# Volume per atom and maximum zone-centre phonon frequency without LO shift, crystals that contain palladium

Volume per atom and maximum zone-centre phonon frequency without LO shift of 11 crystals that contain palladium, from MACE-MPA-0 calculations in MACE.

| crystal | volume per atom (Å³) | max. phonon at Γ, no LO shift (cm⁻¹) |
|---|---|---|
| MnFeCo3Pd3 (P2/m) | 13.3 | 225.9 |
| Co2PdPtSi4 (Pm) | 13.3 | 402.9 |
| FePdB (Ima2) | 10.6 | 418.5 |
| ScInPdPt (F-43m) | 17.9 | 185.8 |
| Fe2PdRh (P4/mmm) | 13.8 | 222.9 |
| PdSiGe (P4/nmm) | 16.7 | 358.9 |
| Mn2Co4NiPdO8 (C2/m) | 10.9 | 664.0 |
| Pd2Ru2SiGe (P-6m2) | 13.9 | 291.4 |
| CoNi2Pd3Si3 (P3m1) | 14.8 | 390.8 |
| Co2PdSi6 (P-3m1) | 14.0 | 368.9 |
| LaGa2Pd (Cmmm) | 21.7 | 195.1 |

Where maximum zone-centre phonon frequency without LO shift is higher, volume per atom is mostly smaller. Against the trend, CoNi2Pd3Si3 has a higher maximum zone-centre phonon frequency without LO shift than MnFeCo3Pd3, 390.8 cm⁻¹ against 225.9 cm⁻¹, while its volume per atom of 14.8 Å³ is larger than the 13.3 Å³ of MnFeCo3Pd3. Averaged over the 5 crystals that contain cobalt, maximum zone-centre phonon frequency without LO shift is 410.5 cm⁻¹. The remaining crystals average 278.8 cm⁻¹. Maximum zone-centre phonon frequency without LO shift is highest for Mn2Co4NiPdO8 (664.0 cm⁻¹) and lowest for ScInPdPt (185.8 cm⁻¹).